Table of distance to the site's neighbours and change in volume per atom for point defects in crystals that contain barium

Calculated with PBEsol in VASP, the distance to the site's neighbours and change in volume per atom of 16 point defects in crystals that contain barium are collected in the table below.

| crystal | crystal structure | defect | mean distance to neighbours (Å) | change in volume (%) |
|---|---|---|---|---|
| BaSb2O6 | P-31m | Si-doped, cell of 27 atoms | 1.7990 | -3.602 |
| BaSrLi2H6 | P4/mmm | 8.33% O | 1.8246 | 0.208 |
| Ba2TiPbO6 | P4mm | V-doped, cell of 40 atoms | 1.8374 | 0.904 |
| BaEuTi2O6 | P4/mmm | 16.7% N | 1.9330 | 1.391 |
| Ba2CoWO6 | Fm-3m | Mg-doped, cell of 40 atoms | 2.0841 | 0.505 |
| BaO2 | I4/mmm | 10% F | 2.1788 | 2.150 |
| BaBiO3 | C2/m | 25% Pb | 2.2084 | -1.109 |
| Ba2TiSnO6 | P4mm | 16.7% F | 2.2339 | 9.531 |
| Ba2YRuO6 | Fm-3m | Ca-doped, cell of 40 atoms | 2.2450 | -0.056 |
| BaSr3F8 | Pm-3m | Lu-doped, cell of 24 atoms | 2.2715 | -1.616 |
| BaPtSb | P-6m2 | P-doped, cell of 24 atoms | 2.3318 | -2.116 |
| BaAg2SnS4 | I222 | Sb-doped, cell of 32 atoms | 2.5106 | 0.334 |
| BaSi2 | Pnma | Ga-doped, cell of 24 atoms | 2.6255 | -0.215 |
| BaTiSe3 | P3m1 | 5.56% As | 3.0165 | -0.101 |
| Ba2PCl | R-3m | Se-doped, cell of 28 atoms | 3.2832 | 0.241 |
| Ba4Bi3 | I-43d | Sb-doped, cell of 28 atoms | 3.5916 | -0.377 |

For this set of crystals, change in volume per atom and distance to the site's neighbours vary without any clear connection. Of the crystals in the table, 8 contain oxygen. Their mean distance to the site's neighbours is 2.0650 Å, while the remaining ones average 2.6819 Å.